We calculate the formation energy and mean nearest-neighbour distance of 16 crystals of space group C2/m. We use rev-vdW-DF2 and run the calculations in VASP 6.6.1. The table below shows the results. No calculation gives the mean atomic mass. We take it from the formula.

| crystal | formation energy (eV/atom) | mean atomic mass (u) | mean nearest-neighbour distance (Å) |
|---|---|---|---|
| VMoS4 | -1.0249 | 45.86 | 2.3610 |
| Sn2H2O | -0.3394 | 51.09 | 2.0030 |
| TiSn2S6 | -0.7749 | 53.07 | 2.5110 |
| Nb2PdS6 | -0.9810 | 53.84 | 2.4097 |
| Mg3Bi2S2Cl8 | -1.3248 | 55.91 | 2.6021 |
| SbS2 | -0.3462 | 61.96 | 2.3711 |
| Hf2TiS6 | -1.6304 | 66.36 | 2.4801 |
| Zr2TiSe6 | -1.2812 | 78.24 | 2.6239 |
| Hf2PtS6 | -1.2657 | 82.71 | 2.4790 |
| RuSe4 | -0.1587 | 83.39 | 2.4535 |
| Zn2TeSe | -0.2436 | 84.33 | 2.6246 |
| Zr2Sn3Se10 | -0.7293 | 88.55 | 2.6963 |
| In2TeSe | -0.3671 | 109.05 | 2.7852 |
| HfPtSe4 | -0.7702 | 114.91 | 2.5843 |
| Pb2TeSe | -0.4325 | 155.24 | 2.9492 |
| BiI | -0.5062 | 167.94 | 3.1004 |

As a rule, a higher mean atomic mass comes with a larger mean nearest-neighbour distance. The rule is a tendency, not a law. Mg3Bi2S2Cl8 has a mean atomic mass of 55.91 u and a mean nearest-neighbour distance of 2.6021 Å. RuSe4 has a higher mean atomic mass, 83.39 u. Its mean nearest-neighbour distance, 2.4535 Å, is nonetheless smaller. This pair goes against the trend. At the top of the mean nearest-neighbour distance scale stands BiI, with 3.1004 Å. At the bottom stands Sn2H2O, with 2.0030 Å.